### Crystals of space group Cmc2_1 that contain selenium: computed transverse speed of sound, band gap, shear modulus and lattice parameter c

We calculate the transverse speed of sound, band gap, shear modulus and lattice parameter c of 6 crystals of space group Cmc2_1 that contain selenium with PBEsol, using VASP, and collect the results in the table below.

| crystal | transverse speed of sound (km/s) | band gap (eV) | shear modulus (GPa) | c (Å) |
|---|---|---|---|---|
| Mg3Se2S | 2.31 | 2.7 | 15.6 | 6.653 |
| Mg3TeSe2 | 1.95 | 2.4 | 13.2 | 6.979 |
| Mg2CdSeS2 | 2.18 | 2.3 | 16.4 | 6.647 |
| Cs2Se3 | 1.24 | 0.7 | 7.2 | 8.037 |
| CdHg2SeS2 | 1.49 | 0.0 | 15.2 | 6.882 |
| CdHg2Se3 | 1.39 | 0.0 | 14.0 | 7.088 |

Sorting by lattice parameter c, we find that the transverse speed of sound mostly falls as the lattice parameter c rises. Mg3Se2S departs from this tendency. Its lattice parameter c is larger than that of Mg2CdSeS2 (6.653 Å against 6.647 Å), but its transverse speed of sound is higher (2.31 km/s against 2.18 km/s). The transverse speed of sound spans from 1.24 km/s for Cs2Se3 to 2.31 km/s for Mg3Se2S. Averaging over the 3 crystals that contain magnesium, we obtain a transverse speed of sound of 2.15 km/s. The remaining crystals average 1.37 km/s.